### Calculated defect formation energy and maximum atomic spin moment for point defects in crystals that contain manganese

This entry covers 9 point defects in crystals that contain manganese. Their defect formation energy and maximum atomic spin moment come from PBEsol calculations run in VASP.

\begin{tabular}{lrrrr}
\hline
crystal & crystal structure & defect & defect formation energy (eV) & max. spin moment of an atom (μB) \\
\hline
MgMnTe2 & P3m1 & Mg vacancy (site 1 of 3), cell of 35 atoms & 2.578 & 4.3 \\
MnBi2Te4 & – & Te-on-Bi antisite, sheet, cell of 28 atoms & 1.096 & 4.1 \\
CaMg14Mn & Amm2 & C interstitial, cell of 33 atoms & 0.514 & 3.7 \\
Mn2Ni5Pt & P4/mmm & Ni vacancy (next to 4 Mn, 6 Ni and 2 Pt), cell of 31 atoms & 1.938 & 3.3 \\
MnCoSb6 & C2/m & Sb vacancy (site 1 of 4), cell of 31 atoms & 2.575 & 3.2 \\
BaMn2As2 & I4/mmm & Mn vacancy, cell of 24 atoms & 1.182 & 3.1 \\
MnCo4Ni3 & P-4m2 & Ni-on-Mn antisite, cell of 32 atoms & 0.005 & 2.8 \\
MnFeCo3Ni3 & R-3m & Fe-on-Co antisite, cell of 32 atoms & 0.162 & 2.7 \\
BaSrMn2O6 & P6\_3/mmc & Ba-on-Sr antisite, cell of 40 atoms & 0.271 & 2.6 \\
\hline
\end{tabular}

The largest maximum atomic spin moment belongs to the Mg vacancy in MgMnTe2, and the smallest to the Ba-on-Sr antisite in BaSrMn2O6. In general, where the maximum atomic spin moment is larger, the defect formation energy is higher too, with some exceptions. It does not hold for the Te-on-Bi antisite in MnBi2Te4 and the Sb vacancy in MnCoSb6. Here the crystal with the larger maximum atomic spin moment, the Te-on-Bi antisite in MnBi2Te4 (4.1 μB against 3.2 μB), is also the one whose defect formation energy is lower (1.096 eV against 2.575 eV). On average, the maximum atomic spin moment comes to 2.9 μB for the 3 crystals that contain cobalt and to 3.5 μB for the remaining ones.